## Table of maximum zone-centre phonon frequency without LO shift, density, mean nearest-neighbour distance and formation energy for crystals of three elements

The maximum zone-centre phonon frequency without LO shift, density, mean nearest-neighbour distance and formation energy shown for these 8 crystals of three elements come from PET-MAD-S 1.6 calculations run in UPET.

```
crystal,structure,"max. phonon at Γ, no LO shift (cm⁻¹)",density (g/cm³),mean nearest-neighbour distance (Å),formation energy (eV/atom)
Hg2AsBr,R3m,201.54,7.2,2.6493,-0.2166
GeSn2Pb,R3m,202.83,6.3,2.7360,0.1096
Li6AlPb5,P3m1,302.87,7.0,2.9651,-0.2287
Ti2AlCu,P2_1/m,338.17,5.1,2.6236,-0.2029
Y3ZnN,Pm-3m,381.65,5.3,2.5812,-0.9224
YInF6,P4/mmm,573.42,3.4,2.0971,-3.5909
ScBN2,R3m,1029.21,3.4,1.7043,-0.8104
MgSiN2,R3m,1070.15,3.1,1.7798,-1.0279
```

- GeSn2Pb has the highest formation energy in the table (0.1096 eV/atom). The lowest belongs to YInF6 (-3.5909 eV/atom).
- The formation energy mostly falls as the maximum zone-centre phonon frequency without LO shift rises across the table.
- One exception is GeSn2Pb. It has a higher maximum zone-centre phonon frequency without LO shift than Hg2AsBr, 202.83 cm⁻¹ against 201.54 cm⁻¹, but a higher formation energy, 0.1096 eV/atom against -0.2166 eV/atom.